Computed Debye temperature, Poisson's ratio and minimum direct gap across crystals that contain oxygen

In this experiment the Debye temperature, Poisson's ratio and minimum direct gap of 6 crystals that contain oxygen were computed with LDA, and SIESTA 5.4.2 was used for all runs. The table collects the results.

| crystal | elastic Debye temperature (K) | Poisson's ratio | minimum direct gap (eV) |
|---|---|---|---|
| TiO2 (Fd-3m) | 356 | 0.42 | 3.309 |
| ZrO2 (I4_1/amd) | 368 | 0.42 | 4.034 |
| CsAlO2 (Fd-3m) | 412 | 0.30 | 4.641 |
| Sr2ZrSnO6 (C2/m) | 492 | 0.31 | 3.837 |
| Li2TaNbO6 (R-3) | 618 | 0.24 | 2.953 |
| LiNbO3 (P4/mbm) | 718 | 0.24 | 1.933 |

The highest Debye temperature in this set belongs to LiNbO3 (718 K) and the lowest to TiO2 (356 K). Crystals with a higher Debye temperature tend to have a lower Poisson's ratio. Sr2ZrSnO6 and CsAlO2 go against this tendency: Sr2ZrSnO6 has the higher Debye temperature (492 K against 412 K), yet its Poisson's ratio is higher, 0.31 against 0.30.